### Band gap and ionisation energy of films with (11-20) faces, calculated

Scope: 7 films with (11-20) faces. Quantities: band gap and ionisation energy. All were calculated with PBE in the unnamed code.

| crystal | crystal structure | film | band gap (eV) | ionisation energy (eV) |
|---|---|---|---|---|
| Bi(11-20) | R-3m | 6.9 Å | 0.2 | 4.42 |
| Si3Ge2Sn2C3(11-20) | R3m | 7.3 Å | 0.2 | 4.46 |
| AuGe2SbTe5(11-20) | P3m1 | 8.6 Å | 0.4 | 4.66 |
| Si3GeSn2C4(11-20) | P3m1 | 3.4 Å | 0.9 | 4.70 |
| Al2PN(11-20) | P3m1 | 8.7 Å | 1.1 | 5.07 |
| CdHg2Te2Se(11-20) | P3m1 | 4.6 Å | 1.5 | 5.27 |
| Zn3CdS4(11-20) | P3m1 | 7.8 Å | 2.3 | 6.18 |

Crystals with a larger band gap mostly have a higher ionisation energy as well. The 3 crystals that contain germanium have a mean ionisation energy of 4.61 eV. The others average 5.23 eV. The ionisation energy of Zn3CdS4(11-20) is the highest in the set (6.18 eV). The ionisation energy of Bi(11-20) is the lowest (4.42 eV).